The following data cover 12 single layers. For each, the table gives the band gap and effective hole mass, calculated with PBEsol in GPAW.

```
crystal        band gap (eV)  hole mass (mₑ)
Sc2Sb2Te2SeS3          0.962             0.2
Al4TeSeS2              1.192             0.2
Al5GaTe2Se4            1.725             0.3
MnBiSbTe4              0.321             0.3
As2Se2S                1.507             0.4
GeSn2Se4S2             0.494             0.4
YTa2BiS4O4             1.732             0.4
ScTa2BiS4O4            1.812             0.5
MgH2O2                 3.353             1.1
NbAgCl6                1.290             1.5
Pb3ICl5                2.798             2.0
PH6CF                  4.161             3.1
```

The 6 crystals that contain sulfur have a mean effective hole mass of 0.4 mₑ. For the others the mean is 1.4 mₑ. The band gap and the effective hole mass tend to go together here. Where the band gap is larger, the effective hole mass is mostly larger as well. Compare YTa2BiS4O4 with NbAgCl6: the band gap of YTa2BiS4O4 is larger (1.732 eV against 1.290 eV), while its effective hole mass is smaller (0.4 mₑ against 1.5 mₑ). This runs against the tendency. Al5GaTe2Se4 and GeSn2Se4S2 likewise go against the tendency. Of the two, Al5GaTe2Se4 has the larger band gap (1.725 eV, compared with 0.494 eV for GeSn2Se4S2), and still its effective hole mass of 0.3 mₑ is smaller than the 0.4 mₑ of GeSn2Se4S2.